### Crystals with the fluorite structure: band gaps

Listed below are 6 crystals with the fluorite structure together with their band gaps. The values come from PBE+SOC calculations performed in Elk. The geometries were taken from an earlier relaxation performed with PBEsol. The mean atomic mass column follows from the formula of each crystal and is included for reference.

```
crystal  mean atomic mass (u)  band gap (eV)
CaBr2                    66.6            3.8
RuSi2                    52.4            0.0
CaCl2                    37.0            4.8
SrH2                     29.9            0.8
CaF2                     26.0            7.4
MgF2                     20.8            6.5
```

The band gaps range from 0.0 eV for RuSi2 to 7.4 eV for CaF2. In general, the band gap falls as the mean atomic mass rises, though not in every case. A case that does not fit is the comparison of CaBr2 (mean atomic mass 66.6 u, band gap 3.8 eV) with RuSi2 (mean atomic mass 52.4 u, band gap 0.0 eV), where the higher mean atomic mass is accompanied by a larger band gap.